Calculated static permittivity, refractive index, maximum zone-centre phonon frequency without LO shift and density of crystals of space group Fm-3m

The table lists the static permittivity, refractive index, maximum zone-centre phonon frequency without LO shift and density of 10 crystals of space group Fm-3m, as calculated with PBEsol in the unnamed plane-wave code.

\begin{tabular}{lrrrr}
\hline
crystal & static relative permittivity & long-wavelength refractive index & max. phonon at Γ, no LO shift (cm⁻¹) & density (g/cm³) \\
\hline
Sr2TaAlO6 & 26 & 2.094 & 857.78 & 6.79 \\
Ba2ScTaO6 & 43 & 2.238 & 809.25 & 7.21 \\
Ba2ZnWO6 & 33 & 2.238 & 807.89 & 7.81 \\
Ba2ZnMoO6 & 39 & 2.329 & 776.40 & 6.75 \\
Ba2TiSnO6 & 32 & 2.311 & 750.89 & 6.74 \\
Ba2YSbO6 & 26 & 2.083 & 749.97 & 6.52 \\
Ba2ZrPbO6 & 51 & 2.284 & 746.25 & 7.38 \\
Tl2SiF6 & 15 & 1.633 & 696.74 & 6.11 \\
CaTiF6 & 6 & 1.468 & 641.68 & 2.41 \\
SnF3 & 9 & 1.633 & 534.35 & 3.55 \\
\hline
\end{tabular}

Crystals with a higher static permittivity tend to have a higher density as well. One departure is seen for Ba2ScTaO6, whose static permittivity of 43 is higher than the 33 of Ba2ZnWO6, while its density of 7.21 g/cm³ is lower than the 7.81 g/cm³ of Ba2ZnWO6. The density ranges from 2.41 g/cm³ for CaTiF6 to 7.81 g/cm³ for Ba2ZnWO6.